# Computed density, density of states near the Fermi level and volume per atom: crystals of space group P6_3/mmc

For this exercise we took 7 crystals of space group P6_3/mmc and calculated their density, density of states near the Fermi level and volume per atom with r2SCAN, using VASP 6.6.1. The results are in the table. The column with the mean atomic mass was taken from the formulas, not from the calculations.

| crystal | density (g/cm³) | mean atomic mass (u) | DOS within 0.2 eV of the Fermi level (states/eV per atom) | volume per atom (Å³) |
|---|---|---|---|---|
| Al3Ag | 4.38 | 47 | 0.410 | 17.9 |
| BeReN2 | 11.19 | 56 | 0.518 | 8.3 |
| Nb2CS | 6.92 | 57 | 0.424 | 13.8 |
| Al2Re | 8.15 | 80 | 0.319 | 16.3 |
| TaSnS2 | 7.20 | 91 | 0.274 | 21.0 |
| Ag3Sn | 9.72 | 111 | 0.258 | 18.9 |
| La2Hg | 8.39 | 159 | 1.186 | 31.6 |

Looking down the volume per atom column, we found the largest value for La2Hg (31.6 Å³) and the smallest for BeReN2 (8.3 Å³). When we sorted the crystals by mean atomic mass, the volume per atom mostly rose along with it: where the mean atomic mass was higher, the volume per atom was usually larger too. The trend breaks for Nb2CS and Al3Ag. Although the mean atomic mass of Nb2CS is higher (57 u, compared with 47 u for Al3Ag), the volume per atom of Nb2CS is smaller (13.8 Å³, compared with 17.9 Å³).